For 11 crystals that contain silicon, the table gives the mean nearest-neighbour distance and minimum direct gap. These are calculated values, obtained with revPBE in VASP 6.6.1. We include the mean atomic mass for reference. It comes from the chemical formula, not from the calculations.

\begin{tabular}{lrrrr}
\hline
crystal & structure & mean atomic mass (u) & mean nearest-neighbour distance (Å) & minimum direct gap (eV) \\
\hline
SiC & wurtzite & 20 & 1.8986 & 3.9 \\
SiC & P6\_3mc & 20 & 1.9001 & 3.3 \\
Si3SnC4 & Amm2 & 31 & 1.9321 & 1.3 \\
Si5Ge & Imm2 & 36 & 2.3844 & 1.1 \\
Si7Ge & P-4m2 & 34 & 2.3870 & 0.8 \\
Si3Ge & P3m1 & 39 & 2.3965 & 0.6 \\
Si2Ge & P3m1 & 43 & 2.4063 & 1.1 \\
SiGe & P3m1 & 50 & 2.4255 & 0.2 \\
SiGe & R-3m & 50 & 2.4326 & 0.4 \\
SiGe & wurtzite & 50 & 2.4385 & 0.4 \\
SiGe & zinc blende & 50 & 2.4436 & 1.2 \\
\hline
\end{tabular}

If we compare two crystals, the one with the higher mean atomic mass will in most cases have the smaller minimum direct gap. SiGe (zinc blende) and Si3Ge go against this. Although SiGe (zinc blende) has the higher mean atomic mass of the two (50 u and 39 u), its minimum direct gap of 1.2 eV is larger than the 0.6 eV of Si3Ge. The 3 crystals that contain carbon have a mean minimum direct gap of 2.8 eV, the others one of 0.7 eV.